Calculated elastic constant C11, elastic constant C12, shear modulus and density for crystals of space group P3m1 that contain oxygen

Below are 8 crystals of space group P3m1 that contain oxygen. For each, the elastic constant C11, elastic constant C12, shear modulus and density are given. The values come from PBEsol calculations in the unnamed plane-wave code.

```
crystal,C11 (GPa),C12 (GPa),shear modulus (GPa),density (g/cm³)
ZrHfCO,440.31,116.7,130,10.2
HfMoCO,445.67,182.9,127,11.2
Rb2KTa3O9,280.96,114.3,56,7.7
MgZn2O3,199.47,115.9,42,4.8
Rb2KTa2NbO9,255.05,102.6,41,6.9
Mg2ZnCdO4,163.90,93.5,34,4.7
Zn5CdO6,180.17,110.5,34,6.0
MgCdO2,138.78,82.6,29,5.0
```

The density ranges from 4.7 g/cm³ for Mg2ZnCdO4 to 11.2 g/cm³ for HfMoCO. There is a positive tendency. Where the elastic constant C11 is higher, the density is mostly higher too. Not every pair fits. For MgZn2O3 the elastic constant C11 is 199.47 GPa and the density is 4.8 g/cm³. For Zn5CdO6 they are 180.17 GPa and 6.0 g/cm³. The density of MgZn2O3 is lower, although its elastic constant C11 is higher. The mean density is 4.8 g/cm³ for the 3 crystals that contain magnesium, and 8.4 g/cm³ for the rest.